### The minimum direct gap and lattice parameter a of crystals of space group I-42m that contain oxygen

The table lists the minimum direct gap and lattice parameter a of 7 crystals of space group I-42m that contain oxygen, calculated with PBE in the unnamed code. The mean atomic mass is simply worked out from the formula, not obtained from the calculations.

| crystal | minimum direct gap (eV) | a (Å) | mean atomic mass (u) |
|---|---|---|---|
| SrZr2PbO6 | 3.4 | 5.828 | 57.33 |
| SrHf2PbO6 | 3.4 | 5.809 | 74.78 |
| SrSn2PbO6 | 1.7 | 5.750 | 62.82 |
| SrTi2PbO6 | 2.0 | 5.581 | 48.65 |
| SrCaTi2O6 | 2.2 | 5.474 | 31.94 |
| YScAl2O6 | 3.0 | 5.207 | 28.38 |
| VAg3O4 | 0.8 | 5.039 | 54.82 |

The mean atomic mass mostly follows the lattice parameter a: crystals with a larger lattice parameter a generally show a higher mean atomic mass. The trend does not hold for SrCaTi2O6 and VAg3O4. Although SrCaTi2O6 has the larger lattice parameter a, 5.474 Å compared with 5.039 Å, its mean atomic mass of 31.94 u is lower than that of VAg3O4, 54.82 u. The 4 crystals that contain lead have a mean lattice parameter a of 5.742 Å. For the others, the mean is 5.240 Å. Along the series SrTi2PbO6 5.581 Å, SrZr2PbO6 5.828 Å, SrHf2PbO6 5.809 Å, where one element moves down its group, the lattice parameter a does not change in one direction throughout.